**Crystals of two elements and their calculated effective electron mass, band gap and effective hole mass**

This table gives the effective electron mass, band gap and effective hole mass of 7 crystals of two elements as calculated with AM05 in ABINIT. The structures used here had been relaxed beforehand with a different method, PBEsol. The mean atomic mass is given for reference and is obtained from the formula alone.

| crystal | structure | electron mass (mₑ) | band gap (eV) | mean atomic mass (u) | hole mass (mₑ) |
|---|---|---|---|---|---|
| ZnTe | P6_222 | 0.1 | 0.50 | 96.49 | 0.1 |
| GaN | wurtzite | 0.2 | 1.97 | 41.87 | 0.4 |
| MgTe | rock salt | 0.2 | 0.42 | 75.95 | 0.4 |
| BeSe | zinc blende | 0.3 | 2.54 | 43.99 | 0.4 |
| CaSe | rock salt | 0.4 | 1.91 | 59.52 | 0.4 |
| HgTe | P3_221 | 0.5 | 0.34 | 164.09 | 0.6 |
| TiO2 | I4_1/amd | 0.6 | 2.09 | 26.62 | 1.4 |

- In the band gap column, the top value is found for BeSe and the bottom value for HgTe, 2.54 eV and 0.34 eV respectively.
- As a rule, where the band gap is larger, the mean atomic mass is lower.
- Compare ZnTe with MgTe: although ZnTe has the larger band gap, 0.50 eV as opposed to 0.42 eV, its mean atomic mass (96.49 u) is higher than that of MgTe (75.95 u).
- Averaged over the 3 crystals that contain tellurium, the band gap is 0.42 eV, and over the remaining ones it is 2.13 eV.

It is usual for AM05 to give band gaps below those found in measurements.